# Ionisation energy, minimum direct gap and electron affinity of films with (100) faces that contain oxygen from calculation

Using the unnamed code with HSE06, we calculated the ionisation energy, minimum direct gap and electron affinity of 8 films with (100) faces that contain oxygen, and the results are collected in the table. Structures used here were relaxed beforehand with PBEsol.

| crystal | crystal structure | film | ionisation energy (eV) | minimum direct gap (eV) | electron affinity (eV) |
|---|---|---|---|---|---|
| Sr2Ca2Bi2O(100) | Imm2 | 4.8 Å | 2.805 | 0.97 | 1.832 |
| Ca4As2O(100) | I4/mmm | 11.2 Å | 3.062 | 0.34 | 2.723 |
| BaCaCu2O3(100) | – | 13 Å, Ca at the surface | 5.038 | 3.07 | 1.988 |
| Sr2SeO3(100) | – | 10 Å, Se at the surface | 5.729 | 2.66 | 3.074 |
| Sr2ZrHfO6(100) | I4/m | 8.6 Å | 6.841 | 5.08 | 1.774 |
| LiGeBO4(100) | I-4 | 4.5 Å | 8.477 | 3.98 | 4.548 |
| NbAlO4(100) | P2_1 | 9.7 Å | 8.605 | 4.01 | 4.609 |
| MgTaNbO6(100) | P-42_1m | 9.5 Å | 9.148 | 4.39 | 4.760 |

At 5.08 eV, the minimum direct gap of Sr2ZrHfO6(100) is the largest listed. Ca4As2O(100) sits at the other end with 0.34 eV. Ionisation energy and minimum direct gap tend to rise together here: where the ionisation energy is higher, the minimum direct gap is usually larger too. NbAlO4(100) and Sr2ZrHfO6(100) run against this tendency: NbAlO4(100) has the higher ionisation energy of the two (8.605 eV against 6.841 eV), yet its minimum direct gap is smaller (4.01 eV against 5.08 eV).